### Comparing formation energy, lattice parameter c, band gap and mean nearest-neighbour distance among crystals of space group R3m that contain iodine

In this example we consider 6 crystals of space group R3m that contain iodine. For each of them the formation energy, lattice parameter c, band gap and mean nearest-neighbour distance were calculated at the r2SCAN+D4 level using the unnamed code, and the results are collected in the following table.

| crystal | formation energy (eV/atom) | c (Å) | band gap (eV) | mean nearest-neighbour distance (Å) |
|---|---|---|---|---|
| RbLiIBr | -1.79 | 23.26 | 4.19 | 3.09 |
| Rb2IBrO6 | -0.93 | 15.89 | 3.75 | 2.00 |
| AgBiAsI | -0.20 | 22.80 | 0.33 | 2.89 |
| AgBiPI | -0.14 | 22.33 | 0.32 | 2.83 |
| AgBiSbI | -0.20 | 23.66 | 0.29 | 2.96 |
| Hg2AsI | -0.17 | 23.09 | 0.00 | 2.68 |

Among these crystals, the mean nearest-neighbour distance is largest for RbLiIBr and smallest for Rb2IBrO6, with values of 3.09 Å and 2.00 Å respectively. When we compare lattice parameter c and mean nearest-neighbour distance, we find that the two tend to rise together: a larger lattice parameter c mostly goes with a larger mean nearest-neighbour distance. Not every crystal fits this picture. For AgBiSbI the lattice parameter c is 23.66 Å, which is larger than the 23.26 Å of RbLiIBr, but for RbLiIBr the mean nearest-neighbour distance is 3.09 Å, and that of AgBiSbI, 2.96 Å, is smaller. The series AgBiPI 2.83 Å, AgBiAsI 2.89 Å, AgBiSbI 2.96 Å is instructive. Only one element changes, moving down a group of the periodic table, and the mean nearest-neighbour distance rises at every step.